Calculated density of states near the Fermi level and surface energy for films that contain nickel

CP2K was used to calculate the density of states near the Fermi level and surface energy of 15 films that contain nickel with LDA, and the results were entered in the table.

| crystal | crystal structure | film | DOS within 0.2 eV of the Fermi level (states/eV per atom) | surface energy (J/m²) |
|---|---|---|---|---|
| TiNiSi4(11-20) | R-3m | 7.3 Å | 0.456 | 1.78 |
| NiSb2(010) | Pnnm | 9.6 Å | 0.533 | 1.02 |
| NiTeSe(11-20) | P3m1 | 5.6 Å | 0.750 | 0.86 |
| TiCoNiSi6(100) | I4mm | 7.2 Å | 0.412 | 1.76 |
| NiCuSb2(10-10) | P-3m1 | 10.5 Å | 0.462 | 0.93 |
| Ni3Ge(111) | Cu3Au type | 10.2 Å | 1.090 | 2.17 |
| CoNiMo2(110) | Pmmm | 4.3 Å | 1.263 | 2.96 |
| LaNi2P2(100) | I4/mmm | 4.0 Å | 0.606 | 1.61 |
| Ni2Cu3(001) | C2/m | 3.9 Å | 1.747 | 3.01 |
| CoNiSi4(101) | P4/mmm | 9.2 Å | 0.220 | 1.63 |
| NiSi(001) | P2_13 | 4.5 Å | 0.405 | 1.29 |
| NiB(001) | Cmcm | 8.9 Å | 0.272 | 3.07 |
| Ni3Sn(10-10) | P6_3/mmc | 9.1 Å | 1.012 | 1.69 |
| Al2CoNi(110) | P4/mmm | 9.9 Å | 0.561 | 2.19 |
| NiTe(11-20) | NiAs type | 7.9 Å | 0.668 | 0.74 |

NiB(001) showed the highest surface energy in the table (3.07 J/m²), while the lowest surface energy, 0.74 J/m², was found for NiTe(11-20). The surface energy and the density of states near the Fermi level showed no evident connection among these crystals. With a surface energy of 3.01 J/m², Ni2Cu3(001) was close to NiB(001) (3.07 J/m²), but its density of states near the Fermi level of 1.747 states/eV per atom differed clearly from the 0.272 states/eV per atom of NiB(001).